**Table of basal-plane lattice thermal conductivity at 300 K, minimum optical phonon frequency and lattice parameter a for crystals of space group P-3m1**

Here are 13 crystals of space group P-3m1. The columns show basal-plane lattice thermal conductivity at 300 K, minimum optical phonon frequency and lattice parameter a. These are calculated values. The method is PBEsol, and the program is GPAW 26.7.0.

| crystal | basal-plane lattice thermal conductivity at 300 K (W/(m K)) | min. optical phonon at Γ (cm⁻¹) | a (Å) |
|---|---|---|---|
| SrCd2As2 | 3 | 59.1 | 4.43 |
| BaCd2P2 | 6 | 67.3 | 4.37 |
| Ca2MgTe3 | 4 | 66.7 | 4.36 |
| BaMg2P2 | 6 | 105.7 | 4.35 |
| CaMg2As2 | 6 | 110.5 | 4.34 |
| CaMg2P2 | 8 | 164.6 | 4.22 |
| SrZn2P2 | 11 | 82.6 | 4.05 |
| CaZn2P2 | 8 | 88.9 | 3.99 |
| Ca2MgS3 | 10 | 128.7 | 3.88 |
| CaBe2As2 | 35 | 85.0 | 3.86 |
| NaIrS2 | 23 | 117.2 | 3.63 |
| LiIrS2 | 21 | 174.2 | 3.61 |
| MgBe2N2 | 47 | 323.5 | 2.95 |

- MgBe2N2 has the highest basal-plane lattice thermal conductivity at 300 K in the table, at 47 W/(m K). SrCd2As2 has the lowest, at 3 W/(m K).
- The basal-plane lattice thermal conductivity at 300 K and the lattice parameter a tend to move in opposite directions. A higher basal-plane lattice thermal conductivity at 300 K usually comes with a smaller lattice parameter a.
- CaBe2As2 and LiIrS2 break this trend. CaBe2As2 has the higher basal-plane lattice thermal conductivity at 300 K of the two, 35 W/(m K) against 21 W/(m K). Yet its lattice parameter a is larger: 3.86 Å against 3.61 Å.